Crystals of space group C222_1 with their calculated maximum atomic spin moment, volume per atom and formation energy

Below are 12 crystals of space group C222_1 with their maximum atomic spin moment, volume per atom and formation energy. The values come from PBE+U calculations run in VASP 6.6.1.

\begin{tabular}{lrrr}
\hline
crystal & max. spin moment of an atom (μB) & volume per atom (Å³) & formation energy (eV/atom) \\
\hline
Lu3VO7 & 0.00 & 12.21 & -3.580 \\
BaSr2V3O9 & 1.06 & 12.76 & -2.903 \\
Gd3NbO7 & 6.84 & 14.27 & -3.682 \\
CoAgSiO4 & 3.05 & 14.77 & -1.849 \\
Rb2CoSi2O6 & 2.70 & 15.90 & -2.638 \\
K2CoGe2O6 & 2.69 & 16.27 & -2.031 \\
Rb2FeSi2O6 & 3.71 & 16.41 & -2.674 \\
K2Mn2ZnO6 & 3.12 & 16.62 & -1.737 \\
K2FeGe2O6 & 3.71 & 16.80 & -2.063 \\
K2MnGe2O6 & 4.58 & 16.89 & -2.156 \\
Rb2CoGe2O6 & 2.69 & 17.13 & -2.022 \\
K2FeSn2O6 & 3.72 & 19.69 & -1.834 \\
\hline
\end{tabular}

Where the volume per atom is larger, the formation energy is mostly higher too. Compare K2MnGe2O6 with CoAgSiO4. With 16.89 Å³ against 14.77 Å³, K2MnGe2O6 has the larger volume per atom. Its formation energy, however, is lower, at −2.156 eV/atom against −1.849 eV/atom. The 5 crystals that contain potassium have a mean volume per atom of 17.25 Å³. For the others, the mean is 14.78 Å³. Whether all of these crystals can be made is not answered by such calculations. Some exist only on paper.